Crystals of space group P3m1: calculated elastic constant C11 and lattice parameter a

Below are calculated values of the elastic constant C11 and lattice parameter a for 17 crystals of space group P3m1. The method is PBE+D3, and the program is CP2K.

| crystal | C11 (GPa) | a (Å) |
|---|---|---|
| Al2SbAs | 107.2 | 4.1978 |
| AlTlAsP | 97.8 | 4.1246 |
| ZnCdSe2 | 79.6 | 4.1598 |
| Cd2TeS | 62.6 | 4.3954 |
| AlIn2AsP2 | 113.6 | 4.1324 |
| Cd3TeSeS | 68.6 | 4.3636 |
| Cd2Hg2SeS3 | 74.0 | 4.2236 |
| ZnCdTe2 | 65.2 | 4.4672 |
| Al3AsP2 | 149.1 | 3.9266 |
| GaIn2Sb3 | 75.7 | 4.5775 |
| Al2GePbI2 | 49.2 | 4.0899 |
| Sn2TeSeS2 | 79.3 | 3.8583 |
| Hg3TeSeS | 65.2 | 4.3974 |
| LaLuO3 | 211.8 | 3.7743 |
| GePbCS | 186.4 | 3.4156 |
| SiPb3 | 40.7 | 4.6605 |
| LuBiO3 | 185.3 | 3.7051 |

At the top of the range in lattice parameter a stands SiPb3, with 4.6605 Å. At the bottom stands GePbCS, with 3.4156 Å. The table shows an inverse link. A larger lattice parameter a mostly comes with a lower elastic constant C11. GaIn2Sb3 and Al2GePbI2 go against this tendency. The lattice parameter a of GaIn2Sb3 is larger, 4.5775 Å against 4.0899 Å. Yet its elastic constant C11 is higher, 75.7 GPa against 49.2 GPa.

These calculations do not show whether all of these crystals can be made. Some exist only on paper.